# Defect formation energy, density of states near the Fermi level, maximum shift of a host atom and outward shift of the neighbours of point defects in crystals that contain tungsten

Below are defect formation energy, density of states near the Fermi level, maximum shift of a host atom and outward shift of the neighbours for 10 point defects in crystals that contain tungsten. The values come from r2SCAN calculations run in the unnamed plane-wave code.

| crystal | crystal structure | defect | defect formation energy (eV) | DOS within 0.4 eV of the Fermi level (states/eV per atom) | max. shift of a host atom (Å) | mean outward shift of neighbours (Å) |
|---|---|---|---|---|---|---|
| TaWO4 | P-42_1m | O vacancy (next to 2 Ta and 1 W), cell of 23 atoms | 6.18 | 0.36 | 0.4 | -0.14 |
| TiWSi3C5 | P3m1 | Si vacancy (site 3 of 3), cell of 39 atoms | 4.96 | 0.27 | 0.3 | 0.20 |
| Zr2W2C3 | R3m | W vacancy (site 1 of 2), cell of 27 atoms | 3.34 | 0.33 | 0.3 | 0.04 |
| TiW2B6 | R-3m | W vacancy, cell of 35 atoms | -0.84 | 0.33 | 0.1 | -0.06 |
| TaNbW2 | P2/m | Ta vacancy, cell of 31 atoms | 3.82 | 0.68 | 0.1 | -0.08 |
| Ta3WMo2 | Amm2 | Ta vacancy (next to 2 Mo, 4 Ta and 2 W), cell of 35 atoms | 4.09 | 0.72 | 0.1 | -0.07 |
| Ti3Al8W | Amm2 | Al vacancy (next to 8 Al, 2 Ti and 2 W), cell of 35 atoms | 1.49 | 0.46 | 0.1 | -0.02 |
| Ti3WC4 | R-3m | C vacancy (next to 3 Ti and 3 W), cell of 31 atoms | 0.32 | 0.25 | 0.1 | 0.06 |
| Nb2W3 | Fmmm | W vacancy (8-fold site), cell of 34 atoms | 4.16 | 0.62 | 0.1 | -0.04 |
| Ti5Ru4W | P4/mmm | Ti-on-W antisite, cell of 40 atoms | -0.18 | 0.47 | 0.0 | 0.01 |

The Si vacancy in TiWSi3C5 has the largest outward shift of the neighbours in the table, 0.20 Å. The O vacancy in TaWO4 has the smallest, -0.14 Å. Mostly, the outward shift of the neighbours is smaller in crystals whose density of states near the Fermi level is higher.

The tendency does not always hold. For the W vacancy in Nb2W3, the density of states near the Fermi level is higher than for the O vacancy in TaWO4 (0.62 states/eV per atom against 0.36 states/eV per atom), and still its outward shift of the neighbours is larger (-0.04 Å against -0.14 Å). Mean outward shift of the neighbours: 0.10 Å for the 3 crystals that contain carbon, -0.06 Å for the others.

Each defect is neutral, and its energy counts atoms exchanged with the pure elements.